**Aluminium-doped crystals: calculated substitution energy, change in volume per atom and distance to the site's neighbours**

The table below lists the substitution energy, change in volume per atom and distance to the site's neighbours of 9 aluminium-doped crystals. All values were calculated with MACE-MPA-0 in MACE.

| crystal | crystal structure | defect | substitution energy (eV) | change in volume (%) | mean distance to neighbours (Å) |
|---|---|---|---|---|---|
| Co3Sn2S2 | R-3m | Al-doped, cell of 28 atoms | -0.128 | -1.02 | 2.64 |
| SiGe2C | P3m1 | Al-doped, cell of 32 atoms | -0.135 | 0.17 | 2.17 |
| Ni | fcc | Al-doped, cell of 27 atoms | -1.473 | 0.47 | 2.50 |
| Si4Ge | R3m | Al-doped, cell of 30 atoms | 0.481 | 1.11 | 2.46 |
| Si4GeSnN8 | Pm | Al-doped, cell of 28 atoms | 0.872 | 1.50 | 1.84 |
| Zr2HfSiO8 | I-4 | Al-doped, cell of 48 atoms | 1.258 | 1.98 | 1.81 |
| BN | zinc blende | Al-doped, cell of 54 atoms | 2.468 | 2.41 | 1.76 |
| Si3GeO8 | P1 | Al-doped, cell of 24 atoms | 1.437 | 4.06 | 1.75 |
| Si6SnC | R3m | Al-doped, cell of 32 atoms | -0.747 | 5.49 | 2.50 |

The substitution energy and the distance to the site's neighbours tended to move in opposite directions: where the substitution energy was higher, the distance to the site's neighbours was usually smaller. This did not hold for Al-doped Co3Sn2S2 and Al-doped Ni. The substitution energy of Al-doped Co3Sn2S2, -0.128 eV, exceeded that of Al-doped Ni, -1.473 eV, but the distance to the site's neighbours of Al-doped Co3Sn2S2 was larger, at 2.64 Å against 2.50 Å. The distance to the site's neighbours ranged from 1.75 Å for Al-doped Si3GeO8 to 2.64 Å for Al-doped Co3Sn2S2. All defects were neutral. Their energies were given relative to the pure elements, with which atoms were exchanged.